# Calculated density of states near the Fermi level, elastic constant C11 and bulk modulus of crystals of three elements

The table lists the density of states near the Fermi level, elastic constant C11 and bulk modulus of 15 crystals of three elements, calculated with LDA in VASP.

```
crystal     structure  DOS within 0.2 eV of the Fermi level (states/eV per atom)  C11 (GPa)  bulk modulus (GPa)
LaSc3B          Pm-3m                                                        1.4      132.9                  68
Au2PdPt         P-6m2                                                        0.6      345.7                 227
Ni2AgSn       Heusler                                                        0.5      186.7                 175
Ni2AuSn       Heusler                                                        0.5      199.9                 190
Na2MgZn      P6_3/mmc                                                        0.5       37.0                  23
MgPtSb   half-Heusler                                                        0.4      155.2                 109
MnCo2Ge       Heusler                                                        0.4      330.7                 246
Al2CuIr       Heusler                                                        0.4      215.2                 196
NbAlRu2        P4/mmm                                                        0.3      409.1                 252
Li2PdSb         F-43m                                                        0.3      100.3                  83
InTlSe2        I4/mcm                                                        0.3       53.9                  35
Sc2VN3          P-3m1                                                        0.3      525.5                 275
LiAlCu2       Heusler                                                        0.3      131.7                 107
LiAlAu2       Heusler                                                        0.2      147.5                 124
InBi3N4         Pm-3m                                                        0.2      279.8                 151
```

The lowest elastic constant C11 in the table belonged to Na2MgZn (37.0 GPa), the highest to Sc2VN3 (525.5 GPa). Where the bulk modulus was higher, the elastic constant C11 was usually higher too. One exception was Ni2AuSn: its bulk modulus was higher than that of InBi3N4 (190 GPa against 151 GPa), yet its elastic constant C11 was lower (199.9 GPa against 279.8 GPa).